Listed below are the density and mean nearest-neighbour distance of 10 crystals of three elements. All values were obtained from calculations with rev-vdW-DF2 in VASP 6.6.1.

```
crystal   structure  density (g/cm³)  mean nearest-neighbour distance (Å)
ZnPbTe2      Pmn2_1            6.525                               2.7336
PbSnS2       P2_1/m            6.330                               2.7214
Ge2TeSe      P4/mmm            5.906                               2.9132
GaInTe2        P3m1            5.483                               2.7088
Cd3Sn5S8       Fmm2            4.965                               2.6441
LiCd2P2      I4/mmm            4.635                               2.6931
SeSI4          Cmmm            4.418                               2.7735
MgSnO2         Pmm2            4.252                               2.0550
Zn2PBr         P3m1            4.176                               2.3788
TiSiS2         Pmm2            3.318                               2.4697
```

Of the crystals listed, Ge2TeSe has the largest mean nearest-neighbour distance, at 2.9132 Å, and MgSnO2 the smallest, at 2.0550 Å. For most entries, a higher density is accompanied by a larger mean nearest-neighbour distance. This does not hold for GaInTe2 and SeSI4. The density of GaInTe2 is higher (5.483 g/cm³ against 4.418 g/cm³), but its mean nearest-neighbour distance is smaller (2.7088 Å against 2.7735 Å).